**Comparing ionisation energy, electron affinity and band gap among films that contain oxygen**

Using SIESTA 5.4.2 with vdW-DF-cx, the ionisation energy, electron affinity and band gap were calculated for 8 films that contain oxygen, and the results are gathered in the table. The crystal structures had been relaxed beforehand with PBE.

| crystal | crystal structure | film | ionisation energy (eV) | electron affinity (eV) | band gap (eV) |
|---|---|---|---|---|---|
| ZrTiO4(100) | P-42_1m | 4.8 Å | 7.53 | 4.013 | 3.52 |
| HfO2(100) | P4_2/nmc | 9.0 Å | 5.00 | 1.852 | 3.15 |
| ScAl2InO6(001) | P2_1/c | 5.1 Å | 6.54 | 4.382 | 2.15 |
| Na2HgO2(110) | I4/mmm | 9.8 Å | 4.52 | 2.646 | 1.87 |
| Ta2O5(010) | Cmmm | 6.6 Å | 5.52 | 3.769 | 1.75 |
| BaSrO2(11-20) | R-3m | 9.6 Å | 2.08 | 0.358 | 1.73 |
| Zr5Se2O8(001) | – | 14 Å, Se at the surface | 6.17 | 4.597 | 1.57 |
| InCuO2(11-20) | R-3m | 5.0 Å | 4.66 | 4.354 | 0.31 |

The ionisation energy and the electron affinity tend to rise together, with a higher ionisation energy generally accompanied by a larger electron affinity. Not every crystal follows this pattern. Compare ZrTiO4(100) and Zr5Se2O8(001), whose ionisation energy values are 7.53 eV and 6.17 eV, respectively. Although the ionisation energy of ZrTiO4(100) is higher, its electron affinity (4.013 eV) is smaller than that of Zr5Se2O8(001) (4.597 eV). The ionisation energy spans from 2.08 eV for BaSrO2(11-20) up to 7.53 eV for ZrTiO4(100).